For 15 crystals of three elements, minimum direct gaps were calculated with vdW-DF2 in SIESTA 5.4.2. The table sums up what came out. The crystal structures had been relaxed beforehand with PBE. Unlike the other columns, mean atomic mass follows from the chemical formula alone.

```
crystal     structure  mean atomic mass (u)  minimum direct gap (eV)
GeSnO4           Cmmm                    43                     0.34
VCoSi    half-Heusler                    46                     1.03
TiGeO4           Cmmm                    31                     1.10
WSnO5          Pmn2_1                    55                     1.14
ScInN2           C2/m                    47                     1.47
LuNbO4          P-4m2                    55                     1.95
YNbO4           P-4m2                    41                     2.03
SiGeC14          Imm2                    17                     2.04
LaNbO4          P-4m2                    49                     2.05
ScNbO4          P-4m2                    34                     2.08
NaAlH4          I-4m2                     9                     2.74
Ba3TiO5        I4/mcm                    60                     2.78
SrMoO4         I4_1/a                    41                     3.56
K2HCl            R-3m                    29                     4.22
SrClF          P4/nmm                    47                     6.12
```

- For minimum direct gap, the range runs from 0.34 eV for GeSnO4 up to 6.12 eV for SrClF.
- There is no obvious pattern connecting mean atomic mass with minimum direct gap in the table.
- If we split the table, the 3 crystals that contain germanium come to 1.16 eV on average for minimum direct gap, and the remaining ones to 2.60 eV.
- The series ScNbO4 2.08 eV, YNbO4 2.03 eV, LaNbO4 2.05 eV swaps one element for the next one down its group, but the minimum direct gap goes up at some steps and down at others.